**Crystals that contain germanium: shear modulus, volume per atom, longitudinal speed of sound and maximum zone-centre phonon frequency without LO shift**

We calculated the shear modulus, volume per atom, longitudinal speed of sound and maximum zone-centre phonon frequency without LO shift of 19 crystals that contain germanium with PET-OMat-S. The calculations were run in UPET. The results are in the table.

```
crystal         structure  shear modulus (GPa)  volume per atom (Å³)  longitudinal speed of sound (km/s)  max. phonon at Γ, no LO shift (cm⁻¹)
Tl2GeTe             I-42d                13.85                36.932                                 2.6                                   191
ZnGeTe2            P4/mmm                26.54                25.514                                 3.6                                    90
Ag2GePbS4            C2/m                18.17                20.331                                 3.8                                   242
Si2GeSn5               Cm                27.71                30.604                                 4.1                                   314
Ge4Sn3S7             C2/m                30.83                22.284                                 4.3                                   236
NiGe2            fluorite                24.22                15.646                                 4.4                                   199
Fe5NiGeSn            Amm2                54.30                12.918                                 4.7                                   285
TaW2Ge6              C222                90.43                15.784                                 4.9                                   249
Pd4Si3Ge             P2_1                46.72                15.453                                 5.0                                   351
ZrNiGe2            P4/nmm                62.09                16.343                                 5.1                                   257
ZrNbSiGe              R3m                46.02                18.825                                 5.5                                   368
Si6Ge7Sn               R3                47.66                22.868                                 5.6                                   391
Ti2NbGe6             C222                77.62                16.274                                 5.6                                   273
ZrNiGe       half-Heusler                76.62                16.926                                 5.8                                   245
TiVGe4               F222                84.30                15.522                                 5.8                                   319
Mo6Si2Ge            P-62m                64.61                14.992                                 6.0                                   372
HfCo6Si3Ge3         P-6m2               109.32                12.556                                 6.2                                   443
ZrGeO4             Pmn2_1               102.51                11.423                                 7.8                                   760
Si4GePbN8             I-4               110.00                11.232                                 8.1                                   955
```

There is a trend in the table. Crystals with a higher longitudinal speed of sound tend to have a higher shear modulus. Si6Ge7Sn and TaW2Ge6 go against this trend. The longitudinal speed of sound of Si6Ge7Sn is higher (5.6 km/s against 4.9 km/s). But its shear modulus is lower (47.66 GPa against 90.43 GPa). ZrNbSiGe and Fe5NiGeSn do not follow the trend either. The shear modulus of ZrNbSiGe (46.02 GPa) is lower than the shear modulus of Fe5NiGeSn (54.30 GPa). This is even though the longitudinal speed of sound of ZrNbSiGe (5.5 km/s) is higher than that of Fe5NiGeSn (4.7 km/s). The shear modulus is highest for Si4GePbN8, at 110.00 GPa. It is lowest for Tl2GeTe, at 13.85 GPa.